Using GPAW with rSCAN, band gap, electron affinity and ionisation energy were computed for 11 films that contain oxygen, and these values make up the table below. The crystal structures used here had previously been relaxed with PBEsol.

| crystal | crystal structure | film | band gap (eV) | electron affinity (eV) | ionisation energy (eV) |
|---|---|---|---|---|---|
| LiAlO2(001) | P4_12_12 | 9.4 Å | 4.5 | 2.2 | 6.68 |
| HfO2(100) | P4_2/nmc | 10.7 Å | 4.3 | 1.8 | 6.04 |
| TiO2(100) | P4_2/mnm | 9.2 Å | 2.8 | 5.3 | 8.15 |
| Ga2O3(0001) | R-3c | 6.7 Å | 3.8 | 3.9 | 7.70 |
| Sc2GaInO6(10-10) | P-3m1 | 8.7 Å | 2.5 | 3.7 | 6.21 |
| AlGaO3(100) | C2/m | 17.5 Å | 3.9 | 3.4 | 7.26 |
| GaInCu2O4(10-10) | P-3m1 | 10.9 Å | 0.6 | 4.5 | 5.15 |
| GaInO3(0001) | R-3 | 18.8 Å | 2.3 | 4.2 | 6.56 |
| Al2O3(001) | C2/m | 10.9 Å | 3.4 | 3.5 | 6.98 |
| Lu2O3(0001) | P-3m1 | 11.4 Å | 4.3 | 2.5 | 6.81 |
| ZnO(001) | rock salt | 4.3 Å | 1.3 | 4.1 | 5.43 |

Band gap and electron affinity tend to move in opposite directions here, a larger band gap mostly coming with a smaller electron affinity. TiO2(100) runs against this trend. Its band gap is larger than that of ZnO(001) (2.8 eV against 1.3 eV), yet its electron affinity is larger (5.3 eV against 4.1 eV). Reading down the column, TiO2(100) has the largest electron affinity, 5.3 eV, and HfO2(100) the smallest, 1.8 eV.